# Calculated electron affinity and band gap for single layers that contain chlorine

The electron affinity and band gap of 7 single layers that contain chlorine are given in the table. All of them were obtained from calculations with PBEsol in VASP 6.6.1. The structures were not relaxed with the same method. That step had been done with PBE beforehand.

<table>
<tr><th>crystal</th><th>electron affinity (eV)</th><th>band gap (eV)</th></tr>
<tr><td>MgBeCl4</td><td>2.13</td><td>5.8</td></tr>
<tr><td>Mg2ZnCl6</td><td>3.29</td><td>4.7</td></tr>
<tr><td>MgZnCl4</td><td>3.52</td><td>4.4</td></tr>
<tr><td>Ca2ZnCl6</td><td>3.69</td><td>4.2</td></tr>
<tr><td>MgMnZn2Cl8</td><td>4.36</td><td>2.1</td></tr>
<tr><td>MnZnCl4</td><td>4.59</td><td>1.8</td></tr>
<tr><td>LiBiCl4</td><td>4.72</td><td>2.8</td></tr>
</table>

The electron affinity and the band gap mostly move in opposite directions here, with a larger electron affinity usually meaning a smaller band gap. An example that does not fit is LiBiCl4, whose electron affinity of 4.72 eV is larger than the 4.36 eV of MgMnZn2Cl8, while its band gap, at 2.8 eV, is larger than the 2.1 eV of MgMnZn2Cl8. The electron affinity ranges from 2.13 eV for MgBeCl4 up to 4.72 eV for LiBiCl4.